The table summarizes the density and volume per atom computed for 9 crystals of two elements, using the PBE+D4 method as implemented in VASP. Unlike the other quantities, the mean atomic mass is fixed by the chemical formula and requires no calculation.

```json
[
  {"crystal": "TiSi2", "structure": "Immm", "mean atomic mass (u)": 34.68, "density (g/cm³)": 4.2, "volume per atom (Å³)": 13.76},
  {"crystal": "GeS", "structure": "Pnma", "mean atomic mass (u)": 52.34, "density (g/cm³)": 4.3, "volume per atom (Å³)": 20.02},
  {"crystal": "SnS2", "structure": "CdI2 type", "mean atomic mass (u)": 60.94, "density (g/cm³)": 4.5, "volume per atom (Å³)": 22.49},
  {"crystal": "FeI2", "structure": "CdI2 type", "mean atomic mass (u)": 103.21, "density (g/cm³)": 5.7, "volume per atom (Å³)": 29.82},
  {"crystal": "MoSe2", "structure": "P6_3/mmc", "mean atomic mass (u)": 84.63, "density (g/cm³)": 7.1, "volume per atom (Å³)": 19.93},
  {"crystal": "HgTe", "structure": "zinc blende", "mean atomic mass (u)": 164.09, "density (g/cm³)": 7.8, "volume per atom (Å³)": 35.09},
  {"crystal": "NbAs", "structure": "I4_1md", "mean atomic mass (u)": 83.91, "density (g/cm³)": 8.0, "volume per atom (Å³)": 17.32},
  {"crystal": "GdIn3", "structure": "Cu3Au type", "mean atomic mass (u)": 125.43, "density (g/cm³)": 8.5, "volume per atom (Å³)": 24.40},
  {"crystal": "TaN", "structure": "NiAs type", "mean atomic mass (u)": 97.48, "density (g/cm³)": 15.0, "volume per atom (Å³)": 10.76}
]
```

As a general tendency, crystals whose mean atomic mass is higher also have a higher density. This tendency is not followed by FeI2 and NbAs. Although the mean atomic mass of FeI2 is higher (103.21 u against 83.91 u), its density of 5.7 g/cm³ is lower than the 8.0 g/cm³ of NbAs. FeI2 is found to be less dense than NbAs, although its atoms are heavier. This is explained by the larger volume per atom of FeI2, 29.82 Å³ against 17.32 Å³. With 15.0 g/cm³, the density of TaN is the highest in the set. The lowest density, 4.2 g/cm³, is calculated for TiSi2.